Listed below are 6 point defects in crystals that contain aluminium, each with its maximum atomic spin moment and gap between filled and empty levels as calculated with optB88-vdW in VASP. The crystal structures had been relaxed with PBE before these calculations.

| crystal | crystal structure | defect | max. spin moment of an atom (μB) | gap between filled and empty levels (eV) |
|---|---|---|---|---|
| AlTlAsP | R3m | Ti-doped, cell of 32 atoms | 0.57 | 0.00 |
| YAlO3 | R32 | Y vacancy, cell of 39 atoms | 0.35 | 0.05 |
| LaYAl2O6 | R32 | Sn-doped, cell of 40 atoms | 0.32 | 0.22 |
| AlGaIn2O6 | P-6m2 | In vacancy, cell of 39 atoms | 0.31 | 0.00 |
| Al4C3 | R-3m | C vacancy (6-fold site), cell of 48 atoms | 0.05 | 0.28 |
| Al7InAs2P6 | C2 | middle pair of Ge dopants, cell of 32 atoms | 0.00 | 0.00 |

Across these crystals, the maximum atomic spin moment does not follow the gap between filled and empty levels in any evident way.